## Computed defect formation energy, outward shift of the neighbours and maximum shift of a host atom of selected magnesium vacancies in crystals that contain oxygen

This table gives the defect formation energy, outward shift of the neighbours and maximum shift of a host atom of 21 magnesium vacancies in crystals that contain oxygen, as obtained from MACE-MPA-0 calculations carried out in MACE.

| crystal | crystal structure | defect | defect formation energy (eV) | mean outward shift of neighbours (Å) | max. shift of a host atom (Å) |
|---|---|---|---|---|---|
| MgTi2GeO6 | R3 | Mg vacancy, cell of 39 atoms | 2.485 | 0.1 | 0.816 |
| Mg3Zn2O5 | R-3m | Mg vacancy (site 1 of 2), cell of 39 atoms | 5.509 | 0.1 | 0.157 |
| Mg3ZnO4 | R-3m | Mg vacancy (site 1 of 2), cell of 31 atoms | 5.995 | 0.1 | 0.149 |
| Mg5CdO6 | C2/m | Mg vacancy (site 2 of 3), cell of 23 atoms | 6.452 | 0.2 | 0.166 |
| CaMgO4 | P2_1/c | Mg vacancy, cell of 23 atoms | 6.556 | 0.2 | 0.257 |
| MgZnSi2O6 | R3 | Mg vacancy, cell of 39 atoms | 6.662 | 0.1 | 0.348 |
| MgZn3O4 | Pm | Mg vacancy, cell of 31 atoms | 6.704 | 0.3 | 0.516 |
| MgSiO3 | R32 | Mg vacancy, cell of 39 atoms | 6.808 | 0.1 | 0.311 |
| MgZnO2 | P-4m2 | Mg vacancy, cell of 31 atoms | 6.814 | 0.2 | 0.207 |
| Mg3Zn4O7 | R3m | Mg vacancy (site 2 of 3), cell of 41 atoms | 6.967 | 0.3 | 0.289 |
| Mg2Zn2CdO5 | Cm | Mg vacancy (site 2 of 2), cell of 29 atoms | 7.024 | 0.2 | 0.269 |
| MgZnSiO4 | Imma | Mg vacancy, cell of 27 atoms | 7.232 | 0.1 | 0.201 |
| Mg2SiGeO6 | R3 | Mg vacancy (site 1 of 2), cell of 39 atoms | 7.244 | 0.1 | 0.244 |
| Mg2TiSiO6 | R3 | Mg vacancy (site 2 of 2), cell of 39 atoms | 7.269 | 0.1 | 0.199 |
| MgO | P4_2/mnm | Mg vacancy, cell of 31 atoms | 7.419 | 0.2 | 0.296 |
| MgCO3 | R-3c | Mg vacancy, cell of 39 atoms | 7.708 | 0.1 | 0.169 |
| MgAlInO4 | R3m | Mg vacancy, cell of 27 atoms | 7.792 | 0.1 | 0.139 |
| MgIn2O4 | spinel | Mg vacancy, cell of 27 atoms | 8.057 | 0.1 | 0.126 |
| MgGa2O4 | spinel | Mg vacancy, cell of 27 atoms | 8.452 | 0.1 | 0.092 |
| Mg2P2O7 | C2/m | Mg vacancy, cell of 32 atoms | 8.469 | 0.4 | 0.767 |
| MgGeO3 | C2/m | Mg vacancy, cell of 29 atoms | 9.001 | 0.1 | 0.213 |

For these crystals, the maximum shift of a host atom and the defect formation energy appear to vary independently of each other. Each defect is neutral, and its energy is computed for atoms exchanged with the pure elements.